Values: maximum gap near the Fermi level, distance to the site's neighbours and change in volume per atom of 10 point defects in crystals that contain oxygen, obtained from SCAN calculations run in VASP 6.6.1.

```
crystal    crystal structure                      defect  max. gap near the Fermi level (eV)  mean distance to neighbours (Å)  change in volume (%)
CaCO3                   R-3c                      25% Al                               4.332                           1.6867                 4.083
TiO2                P4_2/mnm  Hf-doped, cell of 24 atoms                               2.252                           2.0461                 2.260
WO3                   P4/nmm                      25% Ti                               1.621                           1.9124                -0.129
SiGe2SnO8               Imm2                     16.7% B                               1.311                           1.9019                 0.685
In2CdO4               spinel  Ga-doped, cell of 28 atoms                               1.248                           1.9412                -1.735
HfWO5                   Pmma  Ta-doped, cell of 28 atoms                               1.033                           1.9620                 1.390
BaSnO3      cubic perovskite                     16.7% S                               0.747                           2.4550                12.521
KLaTi2O6              P4/mmm                     8.33% N                               0.708                           1.9712                 1.263
Mg2ZnCdO4               P4mm  Sb-doped, cell of 32 atoms                               0.533                           2.2889                 4.024
InGaZnO4                 R3m                       25% N                               0.289                           2.1740                 1.816
```

Where the maximum gap near the Fermi level is larger, the distance to the site's neighbours tends to be smaller. The trend fails for Hf-doped TiO2 against Ga-doped In2CdO4. With the larger maximum gap near the Fermi level (2.252 eV against 1.248 eV), Hf-doped TiO2 has the larger distance to the site's neighbours (2.0461 Å against 1.9412 Å). The same holds for BaSnO3 with 16.7% S relative to InGaZnO4 with 25% N: with 0.747 eV against 0.289 eV, BaSnO3 with 16.7% S has the larger maximum gap near the Fermi level, and its distance to the site's neighbours is nevertheless larger, at 2.4550 Å against 2.1740 Å.